Table of band gap and lattice parameter a for crystals of space group I4_1md that contain oxygen

Values of band gap and lattice parameter a for 8 crystals of space group I4_1md that contain oxygen are given below. They were computed with the unnamed code using HSE06.

```
crystal	band gap (eV)	a (Å)
HfSnO4	4.11	6.786
HfTiO4	4.02	6.667
TiSnO4	3.48	6.600
InIrO4	0.00	6.552
GeSnO4	3.15	6.502
GaIrO4	0.00	6.314
IrRuO4	0.00	6.309
AlIrO4	0.00	6.232
```

For the 4 entries that contain iridium, the mean band gap is 0.00 eV. It is 3.69 eV for all other entries. A larger band gap mostly goes with a larger lattice parameter a. The tendency does not hold for GeSnO4 compared with InIrO4. Although GeSnO4 has the larger band gap (3.15 eV, against 0.00 eV for InIrO4), its lattice parameter a of 6.502 Å is smaller than the 6.552 Å of InIrO4.